# Computed lattice parameter a and shear modulus for crystals of space group Pmn2_1 that contain boron

The table gives the lattice parameter a and shear modulus calculated for 10 crystals of space group Pmn2_1 that contain boron. The calculations were performed with UPET 0.3.1 at the PET-OMat-S level.

| crystal | a (Å) | shear modulus (GPa) |
|---|---|---|
| FeCoB2 | 3.0002 | 140 |
| CoNiB2 | 3.0280 | 122 |
| ScTaB2 | 3.1411 | 161 |
| CrFeBP | 3.3074 | 79 |
| CaMgB8 | 4.3932 | 121 |
| GaBPN | 3.2182 | 117 |
| CoPdB2 | 3.0970 | 82 |
| TiFeB2 | 3.0119 | 167 |
| MnFeB2 | 2.9714 | 154 |
| InBAsP | 3.7352 | 51 |

A tendency for the lattice parameter a to be smaller in crystals whose shear modulus is higher can be seen in the table. Contrary to this tendency, ScTaB2 has a higher shear modulus than FeCoB2 (161 GPa against 140 GPa), while its lattice parameter a is larger (3.1411 Å against 3.0002 Å).

An additional counterexample is provided by CaMgB8 relative to CrFeBP. The higher shear modulus is found for CaMgB8 (121 GPa, as opposed to 79 GPa), while the lattice parameter a of CaMgB8, at 4.3932 Å, is larger than that of CrFeBP at 3.3074 Å. Among the crystals considered, CaMgB8 has the largest lattice parameter a, at 4.3932 Å, while the smallest lattice parameter a, 2.9714 Å, is obtained for MnFeB2.